We ran SCAN calculations in VASP 6.6.1 on 11 crystals that contain calcium and collected their band gap, formation energy and volume per atom in the table below. Unlike the other columns, the mean atomic mass is simply worked out from the formula.

| crystal | structure | band gap (eV) | formation energy (eV/atom) | volume per atom (Å³) | mean atomic mass (u) |
|---|---|---|---|---|---|
| SrCa3 | Cu3Au type | 0.000 | 0.01 | 45.6 | 52 |
| Ca2SnPBr3 | P4/mmm | 0.000 | −1.54 | 29.3 | 67 |
| CaMgSnPBr3 | Pmmm | 0.000 | −1.24 | 27.5 | 65 |
| Ca3ZnO | Pm-3m | 0.000 | −1.36 | 22.1 | 40 |
| Ca2MgPN | P4/mmm | 0.000 | −1.11 | 18.6 | 30 |
| CaZrSeO2 | P4/mmm | 2.328 | −2.79 | 18.4 | 48 |
| CsCaF3 | cubic perovskite | 7.988 | −3.77 | 18.3 | 46 |
| Sr2CaO3 | P-3m1 | 3.781 | −3.10 | 16.0 | 44 |
| SrCaZr2O6 | Fm-3m | 3.877 | −3.56 | 14.1 | 41 |
| CaNbAsO6 | P312 | 2.682 | −2.45 | 12.5 | 34 |
| Ca2TiNbO6 | P4/mmm | 0.000 | −3.28 | 12.1 | 32 |

If you sort by volume per atom, you will see the formation energy climb along with it for most of the crystals, though not for every one. For Ca2SnPBr3 and Ca2MgPN the rule breaks down. The volume per atom is 29.3 Å³ for Ca2SnPBr3 and 18.6 Å³ for Ca2MgPN, while the formation energy is −1.54 eV/atom for Ca2SnPBr3 and −1.11 eV/atom for Ca2MgPN, so the formation energy of Ca2SnPBr3 is lower.